Let's start with the table. It has 18 films with (010) faces that contain tin, and the minimum direct gap, ionisation energy and electron affinity for each come from calculations with PBEsol in Quantum ESPRESSO.

| crystal | crystal structure | film | minimum direct gap (eV) | ionisation energy (eV) | electron affinity (eV) |
|---|---|---|---|---|---|
| Sn3PbO8(010) | Cmmm | 10.3 Å | 0.4 | 7.24 | 6.9 |
| GeSn2N4(010) | P2_1/m | 6.6 Å | 0.4 | 5.87 | 5.5 |
| Si2GeSnC2(010) | Cm | 6.9 Å | 0.5 | 4.81 | 4.6 |
| Si2Ge3Sn(010) | Imm2 | 12.1 Å, H-capped | 0.5 | 4.15 | 3.6 |
| HfSnS4(010) | Pc | 18.9 Å | 0.5 | 6.01 | 5.5 |
| Si3Sn(010) | Fmm2 | 14.4 Å, H-capped | 0.6 | 4.35 | 3.9 |
| Si3GeSn2(010) | Imm2 | 8.3 Å, H-capped | 0.6 | 4.39 | 3.8 |
| Si7Sn(010) | Cmm2 | 9.5 Å, H-capped | 0.7 | 4.43 | 3.9 |
| SiSnSeO3(010) | – | 9 Å, Se at the surface | 0.8 | 5.50 | 4.8 |
| Si3Ge3SnC(010) | Cm | 3.8 Å | 0.8 | 4.95 | 4.3 |
| Ge3Sn2Te3S2(010) | Cm | 4.1 Å | 1.0 | 4.80 | 3.8 |
| GeSnO4(010) | P2_1/c | 4.9 Å | 1.4 | 7.56 | 6.2 |
| Si4GeSn(010) | Cm | 6.0 Å, H-capped | 1.4 | 4.78 | 3.4 |
| BaSn2PbS4(010) | C2/m | 8.4 Å | 1.5 | 4.05 | 2.6 |
| TlSn2SbO6(010) | Amm2 | 8.6 Å | 1.7 | 5.28 | 3.7 |
| MgSnO2(010) | P2_1/m | 3.5 Å | 1.8 | 4.77 | 3.0 |
| BaSnO2(010) | P2_1/c | 5.5 Å | 2.6 | 3.52 | 1.0 |
| SnSiO4(010) | Pc | 16.0 Å | 2.8 | 8.28 | 5.6 |

The ionisation energy spans from 3.52 eV for BaSnO2(010) up to 8.28 eV for SnSiO4(010). So ionisation energy and electron affinity tend to rise together, and a higher ionisation energy generally means a larger electron affinity. Not every crystal fits, though. Si4GeSn(010) has an ionisation energy of 4.78 eV against 4.35 eV for Si3Sn(010), but its electron affinity, at 3.4 eV, is smaller than the 3.9 eV of Si3Sn(010). There is another exception in TlSn2SbO6(010) and Si7Sn(010). Of the two, TlSn2SbO6(010) has the higher ionisation energy, 5.28 eV against 4.43 eV, yet its electron affinity is smaller than that of Si7Sn(010): 3.7 eV compared with 3.9 eV. Averaged over the 7 crystals that contain oxygen, the ionisation energy is 6.02 eV, while the others come to 4.78 eV.